This table gives calculated values of Poisson's ratio, volume per atom, Debye temperature and Young's modulus for 17 crystals that contain tellurium. The calculations were done with SevenNet-0 in SevenNet 0.13.0.

```
crystal        structure  Poisson's ratio  volume per atom (Å³)  elastic Debye temperature (K)  Young's modulus (GPa)
La8TeSe2SO8         C2/m             0.29                 21.19                          300.1                  98.51
RhTe           NiAs type             0.41                 20.51                          195.2                  65.92
CuAsTe2             R-3m             0.35                 23.44                          207.7                  59.38
Zn4Te2SeS           C2/m             0.36                 21.06                          225.1                  57.98
Be3CdTe2S2          Cmm2             0.33                 21.18                          263.3                  56.95
Pb2TeSe             R-3m             0.29                 32.76                          168.1                  53.13
ScGeSbTe4           Cccm             0.29                 31.00                          198.0                  51.83
ScGeSbTe4           Cmme             0.28                 30.91                          197.9                  51.64
Zn5Te3Se2             Cm             0.34                 27.09                          197.6                  44.94
Cd5TeSe2S2         I-4m2             0.37                 29.55                          169.8                  34.32
Ga2CuAgTe2Se2         C2             0.38                 27.00                          165.4                  33.44
Cu2HgSiTe3S           Cm             0.37                 26.46                          159.0                  32.93
AlGa3Te2Se2S2         P1             0.23                 28.66                          186.3                  30.44
KBiTe2              R-3m             0.30                 38.09                          140.1                  28.70
Zn5PbTe6            P3m1             0.37                 31.87                          144.0                  28.67
Li2HgSiTe4         I-42m             0.34                 30.95                          140.6                  23.60
CuBiTe2            P-4m2             0.45                 34.42                           87.2                  12.87
```

As a rule, crystals with a higher Debye temperature also have a higher Young's modulus, though there are exceptions. Compared with RhTe, Be3CdTe2S2 has the higher Debye temperature (263.3 K against 195.2 K), yet its Young's modulus of 56.95 GPa is lower than the 65.92 GPa of RhTe. The highest Young's modulus in this table is that of La8TeSe2SO8, 98.51 GPa, while the lowest is that of CuBiTe2, 12.87 GPa.